## Table of net spin moment per atom, mean nearest-neighbour distance and density for crystals that contain antimony

The net spin moment per atom, mean nearest-neighbour distance and density of 7 crystals that contain antimony are given in the table. All of them were obtained from calculations with PBEsol in VASP.

| crystal | net moment per atom (μB) | mean nearest-neighbour distance (Å) | density (g/cm³) |
|---|---|---|---|
| GdYSb2 (R-3m) | 1.7 | 3.0698 | 7.0 |
| MnCr2Sb3 (P-3m1) | 1.3 | 2.6800 | 7.6 |
| MnPd2Sb (Heusler) | 1.1 | 2.7566 | 10.0 |
| Cr3NiSb4 (P-3m1) | 1.0 | 2.6543 | 7.8 |
| MnNi2Sb (P6_3/mmc) | 1.0 | 2.4882 | 8.7 |
| MnNi2Sb (P4/mmm) | 1.0 | 2.5538 | 8.9 |
| BaFe4Sb12 (Im-3) | 0.1 | 2.5857 | 8.0 |

The mean nearest-neighbour distance is largest for GdYSb2 (3.0698 Å) and smallest for MnNi2Sb (P6_3/mmc) (2.4882 Å). The mean nearest-neighbour distance and the net spin moment per atom mostly move together in this table, with a larger mean nearest-neighbour distance usually meaning a larger net spin moment per atom. An example that does not fit is BaFe4Sb12, whose mean nearest-neighbour distance of 2.5857 Å is larger than the 2.4882 Å of MnNi2Sb (P6_3/mmc), while its net spin moment per atom, at 0.1 μB, is smaller than the 1.0 μB of MnNi2Sb (P6_3/mmc).